Calculations with r2SCAN, performed in the unnamed code, yield the lattice parameter b, lattice parameter c, minimum optical phonon frequency and isotopically pure lattice thermal conductivity at 300 K of the 7 crystals of space group Cm listed below.

```
crystal      b (Å)   c (Å)  min. optical phonon at Γ (cm⁻¹)  lattice thermal conductivity at 300 K, single isotopes (W/(m K))
AlIn2BiAs2  4.3413  6.1787                             36.7                                                                 8
AlIn2SbAs2  4.3122  6.1032                             49.3                                                                14
ZnGaAgSe3   4.0072  5.9284                             35.0                                                                 3
AlIn2As2P   4.1672  5.8943                             63.3                                                                20
AlInBAs3    3.8459  5.6315                             71.7                                                                22
ZnGaCuSe3   3.9712  5.6308                             59.6                                                                 8
AlInBP3     3.6826  5.4237                             99.2                                                                27
```

The highest isotopically pure lattice thermal conductivity at 300 K in the table belongs to AlInBP3, with 27 W/(m K), and the lowest to ZnGaAgSe3, with 3 W/(m K). The isotopically pure lattice thermal conductivity at 300 K and the minimum optical phonon frequency tend to rise together across the table. An exception is AlIn2SbAs2 compared with ZnGaCuSe3. Although AlIn2SbAs2 has the higher isotopically pure lattice thermal conductivity at 300 K, 14 W/(m K) against 8 W/(m K), its minimum optical phonon frequency of 49.3 cm⁻¹ is lower than the 59.6 cm⁻¹ of ZnGaCuSe3. Calculations of this kind do not establish whether all of these crystals can be made. Some of them exist only on paper.